Listed here are 7 crystals of space group P6_3/m together with their formation energy and bulk modulus, each obtained from a PET-MAD-S 1.6 calculation in UPET.

```json
[
  {"crystal": "Ti3S4", "formation energy (eV/atom)": -1.70, "bulk modulus (GPa)": 70.8},
  {"crystal": "Si3N4", "formation energy (eV/atom)": -1.30, "bulk modulus (GPa)": 236.9},
  {"crystal": "Sc3Ru2", "formation energy (eV/atom)": -0.30, "bulk modulus (GPa)": 102.7},
  {"crystal": "Hf3Ru2", "formation energy (eV/atom)": -0.26, "bulk modulus (GPa)": 142.8},
  {"crystal": "Ge3N4", "formation energy (eV/atom)": -0.19, "bulk modulus (GPa)": 190.9},
  {"crystal": "Sn3N4", "formation energy (eV/atom)": 0.20, "bulk modulus (GPa)": 115.9},
  {"crystal": "Ge3Sb4", "formation energy (eV/atom)": 0.31, "bulk modulus (GPa)": 28.7}
]
```

The formation energy does not follow the bulk modulus in any clear way here. Among the 3 crystals that contain nitrogen, the bulk modulus averages 181.2 GPa, while the others average 86.2 GPa.